## Calculated Young's modulus, Poisson's ratio and formation energy of crystals that contain bromine

For 7 crystals that contain bromine we list here the Young's modulus, Poisson's ratio and formation energy, which were obtained from calculations with MACE-MPA-0+D3(BJ), carried out in MACE 0.3.16.

| crystal | Young's modulus (GPa) | Poisson's ratio | formation energy (eV/atom) |
|---|---|---|---|
| Y2BiSb3Br2O8 (I4mm) | 121 | 0.28 | -2.2584 |
| ZrHfBr2Cl6 (P1) | 19 | 0.26 | -1.9621 |
| ZrHfBr8 (P2) | 18 | 0.24 | -1.7236 |
| Cs2Pb2Br3Cl3 (Fmmm) | 25 | 0.31 | -1.6391 |
| Cs2Pb2Br5Cl (I4/mmm) | 24 | 0.32 | -1.5830 |
| Zn2BrN (Pnma) | 55 | 0.34 | -0.4924 |
| CuSbPBr (P3m1) | 42 | 0.36 | -0.1653 |

The highest formation energy in the table belongs to CuSbPBr and the lowest to Y2BiSb3Br2O8, the two values being -0.1653 eV/atom and -2.2584 eV/atom. Comparing the formation energy with the Poisson's ratio, one finds that the two mostly rise together, a higher formation energy going with a higher Poisson's ratio in most of the table. Compare ZrHfBr8 and Y2BiSb3Br2O8. Although the formation energy of ZrHfBr8 is higher (-1.7236 eV/atom against -2.2584 eV/atom), its Poisson's ratio (0.24) is lower than the 0.28 of Y2BiSb3Br2O8.